Calculated with PBEsol in SIESTA: maximum atomic spin moment, density of states near the Fermi level and work function of 11 films with (110) faces that contain nickel.

```
crystal        crystal structure                    film  max. spin moment of an atom (μB)  DOS within 0.2 eV of the Fermi level (states/eV per atom)  work function (eV)
NiCu(110)                 P4/nmm                   7.0 Å                             0.562                                                        1.1               4.686
Ni2Pt(110)                     –  7 Å, Pt at the surface                             0.727                                                        1.7               5.192
Ni3Pd(110)                  Pmmm                   8.3 Å                             0.748                                                        1.7               5.117
CoNiPd2(110)                Pmm2                   6.4 Å                             2.053                                                        1.3               5.115
Fe2Ni2Ru(110)                  –  8 Å, Ru at the surface                             2.749                                                        1.1               4.521
FeNi2(110)                     –  7 Å, Fe at the surface                             2.986                                                        1.4               3.715
Fe3Ni2(110)               I4/mmm                   7.1 Å                             3.021                                                        1.0               4.238
MnAlNi2(110)             Heusler                   8.1 Å                             3.646                                                        0.6               4.538
Mn2FeNi(110)                P4mm                   3.5 Å                             3.746                                                        0.9               4.257
MnNi2Sn(110)             Heusler                   6.3 Å                             3.826                                                        0.6               4.384
MnFeNi(110)                 I4mm                   5.2 Å                             3.951                                                        1.1               4.170
```

The work function ranges from 3.715 eV for FeNi2(110) to 5.192 eV for Ni2Pt(110). Mostly, the work function is smaller in crystals whose maximum atomic spin moment is larger.

Against the trend, MnNi2Sn(110) has a larger maximum atomic spin moment than FeNi2(110), 3.826 μB against 2.986 μB, and a work function that is larger, 4.384 eV against 3.715 eV. Also against the tendency: Ni3Pd(110) has a larger maximum atomic spin moment than NiCu(110) (0.748 μB and 0.562 μB), while its work function is larger (5.117 eV and 4.686 eV). Averaged over the 5 crystals that contain iron, the work function comes to 4.180 eV. Over the others it comes to 4.839 eV.